For 7 crystals of space group P4/mmm that contain oxygen we collect here the volume per atom, density and band gap, obtained from calculations with PBEsol+U in the unnamed plane-wave code.

```json
[
  {"crystal": "V2NO", "volume per atom (Å³)": 8.7, "density (g/cm³)": 6.26, "band gap (eV)": 0.0},
  {"crystal": "Ba2HfTiO6", "volume per atom (Å³)": 13.5, "density (g/cm³)": 7.34, "band gap (eV)": 2.2},
  {"crystal": "Ba2ZrHfO6", "volume per atom (Å³)": 14.5, "density (g/cm³)": 7.34, "band gap (eV)": 3.3},
  {"crystal": "ScFeBi2O6", "volume per atom (Å³)": 12.0, "density (g/cm³)": 8.52, "band gap (eV)": 0.0},
  {"crystal": "NbPb2BiO6", "volume per atom (Å³)": 15.0, "density (g/cm³)": 9.01, "band gap (eV)": 0.0},
  {"crystal": "VPb2BiO6", "volume per atom (Å³)": 14.0, "density (g/cm³)": 9.11, "band gap (eV)": 0.0},
  {"crystal": "TaPb2BiO6", "volume per atom (Å³)": 15.0, "density (g/cm³)": 9.97, "band gap (eV)": 0.0}
]
```

Crystals with a larger volume per atom mostly show a higher density too, even if a few do not follow this pattern. The tendency breaks down for Ba2ZrHfO6 and ScFeBi2O6: Ba2ZrHfO6 has the larger volume per atom of the two (14.5 Å³ against 12.0 Å³), yet its density (7.34 g/cm³) is lower than that of ScFeBi2O6 (8.52 g/cm³).

The density of a crystal follows directly from two numbers: the mean atomic mass and the volume per atom. Dividing the first, in u, by the second, in Å³, and multiplying by 1.6605 gives g/cm³. Averaged over the 3 crystals that contain lead, the volume per atom is 14.7 Å³, compared with 12.2 Å³ for the remaining ones.